This table holds the surface energy and mean nearest-neighbour distance of 11 films that contain oxygen. The numbers come from rigid-ion Morse calculations run in LAMMPS.

```
crystal         crystal structure    film  surface energy (J/m²)  mean nearest-neighbour distance (Å)
SnSiO4(010)                  Cmmm   9.7 Å                   2.02                                1.834
SnO2(100)                    I4/m   5.3 Å                   1.31                                1.990
Mg2ZnO3(010)                 Immm   6.3 Å                   1.07                                2.096
SiO2(110)                  C222_1   4.3 Å                   1.31                                1.589
GeO2(101)                  rutile   7.2 Å                   2.14                                1.821
Al2O3(0001)                  R-3c  17.4 Å                   2.73                                1.782
MgZn3O4(11-20)                R3m   6.5 Å                   1.28                                1.916
ScAlO3(001)                  Pnma   4.9 Å                   2.11                                1.885
BaO(110)                rock salt  11.9 Å                   1.00                                2.718
TiSnO4(100)                Pmn2_1   4.6 Å                   2.50                                1.865
MgO(110)                rock salt  16.4 Å                   2.02                                2.089
```

Crystals with a larger mean nearest-neighbour distance tend to have a lower surface energy. Not all crystals follow it. TiSnO4(100) has a larger mean nearest-neighbour distance than SiO2(110), 1.865 Å versus 1.589 Å. Its surface energy, however, is higher: 2.50 J/m² versus 1.31 J/m².